This table collects 9 crystals of space group P3m1 together with their elastic constant C13, longitudinal speed of sound and elastic constant C11. The values come from calculations with rigid-ion Morse, run in LAMMPS.

| crystal | C13 (GPa) | longitudinal speed of sound (km/s) | C11 (GPa) |
|---|---|---|---|
| MgZn2O3 | 97.05 | 6.27 | 210 |
| Zn5CoO6 | 117.26 | 5.85 | 206 |
| MgZn5O6 | 117.13 | 6.07 | 205 |
| MnZn5O6 | 111.26 | 5.74 | 192 |
| Mg3ZnO4 | 94.49 | 7.01 | 177 |
| Mg5CoO6 | 101.75 | 7.00 | 171 |
| MgCo7O8 | 95.49 | 5.75 | 170 |
| MnZnO2 | 93.96 | 5.45 | 156 |
| CaZnO2 | 82.90 | 5.22 | 107 |

The elastic constant C13 runs from 82.90 GPa for CaZnO2 up to 117.26 GPa for Zn5CoO6. As a general tendency, the elastic constant C13 is higher where the elastic constant C11 is higher. The trend is not followed by MgZn2O3 and MgZn5O6. The elastic constant C11 of MgZn2O3 is higher (210 GPa, against 205 GPa for MgZn5O6), while the elastic constant C13 of MgZn2O3, at 97.05 GPa, is lower than the 117.13 GPa of MgZn5O6. MgZn2O3 and Zn5CoO6 have nearly the same elastic constant C11 (210 GPa and 206 GPa), but clearly different values of the elastic constant C13: 97.05 GPa and 117.26 GPa.